For this numerical experiment the substitution energy and distance to the site's neighbours of 8 point defects in crystals that contain niobium were calculated with r2SCAN+D3(BJ), using VASP 6.6.1, and the results are collected in the following table.

```
crystal,crystal structure,defect,substitution energy (eV),mean distance to neighbours (Å)
NbTe2,C2/m,"In-doped, cell of 27 atoms",2.38,2.942
Nb2CS2,R-3m,"Cl-doped, cell of 35 atoms",-0.57,2.604
NbMoSe4,P-6m2,"W-doped, cell of 24 atoms",0.40,2.540
NbWSe3S,P3m1,"Mo-doped, cell of 24 atoms",-0.43,2.540
NbW2MoSe8,Pmm2,"Cl-doped, cell of 24 atoms",0.42,2.489
HfNbS4,P-3m1,"Ta-doped, cell of 24 atoms",1.97,2.460
NbWMo2Se8,P-6m2,"S-doped, cell of 36 atoms",-0.48,2.414
NbWS4,P-6m2,"Fe-doped, cell of 24 atoms",2.22,2.321
```

- Sorting the crystals by substitution energy does not bring their distance to the site's neighbours into any recognizable order.
- The substitution energy of In-doped NbTe2, 2.38 eV, is the highest in the set, whereas that of Cl-doped Nb2CS2, -0.57 eV, is the lowest.
- Splitting the table into the 4 crystals that contain selenium and the rest, we obtain mean substitution energy values of -0.02 eV and 1.50 eV, respectively.

All defects considered are neutral, with energies given for atoms exchanged with the pure elements.